Crystals of space group Cc compared by shear modulus, longitudinal speed of sound and density

This table covers 14 crystals of space group Cc. For each, it gives the shear modulus, longitudinal speed of sound and density, calculated with PET-OMat-S in UPET.

\begin{tabular}{lrrr}
\hline
crystal & shear modulus (GPa) & longitudinal speed of sound (km/s) & density (g/cm³) \\
\hline
HfAu2S3 & 4.52 & 1.369 & 6.317 \\
InAuSn3 & 11.23 & 2.760 & 8.483 \\
NbGaBi & 41.64 & 3.912 & 9.307 \\
NbSnBi & 47.40 & 3.980 & 9.731 \\
InCuSeS & 22.77 & 4.162 & 5.122 \\
AlTlAsP & 30.83 & 4.230 & 5.460 \\
AlGaInAs3 & 32.65 & 4.624 & 4.738 \\
ZrHfSi3 & 55.51 & 5.386 & 7.108 \\
Ni3IrSi4 & 69.10 & 5.868 & 7.790 \\
HfGe2N4 & 89.94 & 5.922 & 7.481 \\
ZnSiAsP & 48.57 & 5.925 & 3.997 \\
Ge2SnN4 & 72.78 & 6.428 & 5.874 \\
Ge2SiN4 & 116.12 & 8.526 & 4.951 \\
Si3GeC2 & 113.01 & 8.918 & 3.728 \\
\hline
\end{tabular}

- Si3GeC2 has the highest longitudinal speed of sound, 8.918 km/s. HfAu2S3 has the lowest longitudinal speed of sound, 1.369 km/s.
- Shear modulus and longitudinal speed of sound mostly rise together. A higher shear modulus usually comes with a higher longitudinal speed of sound.
- NbGaBi and InCuSeS go against this trend. The shear modulus of NbGaBi is higher (41.64 GPa against 22.77 GPa). Yet its longitudinal speed of sound is lower: 3.912 km/s against 4.162 km/s.
- The 4 crystals that contain germanium have a mean longitudinal speed of sound of 7.448 km/s. The others have a mean of 4.222 km/s.

Calculations of this kind cannot confirm that each crystal can be made. Some of them exist only on paper.